Densities computed for a set of crystals of two elements

The densities of 11 crystals of two elements were computed at the PBE+D3 level with ABINIT. The table below collects the results. The mean atomic mass required no calculation. It was determined from the formula of each crystal.

```json
[
  {"crystal": "PdPt", "structure": "R-3m", "density (g/cm³)": 16.9, "mean atomic mass (u)": 150.8},
  {"crystal": "AgAu", "structure": "P4/mmm", "density (g/cm³)": 14.8, "mean atomic mass (u)": 152.4},
  {"crystal": "PtSn", "structure": "NiAs type", "density (g/cm³)": 12.9, "mean atomic mass (u)": 156.9},
  {"crystal": "AlRu", "structure": "CsCl type", "density (g/cm³)": 8.1, "mean atomic mass (u)": 64.0},
  {"crystal": "ZrN", "structure": "rock salt", "density (g/cm³)": 7.3, "mean atomic mass (u)": 52.6},
  {"crystal": "LaN", "structure": "P4/nmm", "density (g/cm³)": 7.1, "mean atomic mass (u)": 76.5},
  {"crystal": "SnO", "structure": "P4/nmm", "density (g/cm³)": 6.2, "mean atomic mass (u)": 67.4},
  {"crystal": "ZrB2", "structure": "P6/mmm", "density (g/cm³)": 6.2, "mean atomic mass (u)": 37.6},
  {"crystal": "ZnO", "structure": "wurtzite", "density (g/cm³)": 5.6, "mean atomic mass (u)": 40.7},
  {"crystal": "TiSi", "structure": "Cmmm", "density (g/cm³)": 4.5, "mean atomic mass (u)": 38.0},
  {"crystal": "MgB2", "structure": "P6/mmm", "density (g/cm³)": 2.7, "mean atomic mass (u)": 15.3}
]
```

As a tendency, the density was higher for crystals with a higher mean atomic mass. One exception was PtSn: its mean atomic mass was higher than that of PdPt (156.9 u against 150.8 u), yet its density was lower (12.9 g/cm³ against 16.9 g/cm³). For PtSn the atoms were heavier on average than for PdPt, but they took up more room (20.2 Å³ against 14.8 Å³), and this made PtSn the less dense one. The calculated density was highest for PdPt (16.9 g/cm³) and lowest for MgB2 (2.7 g/cm³).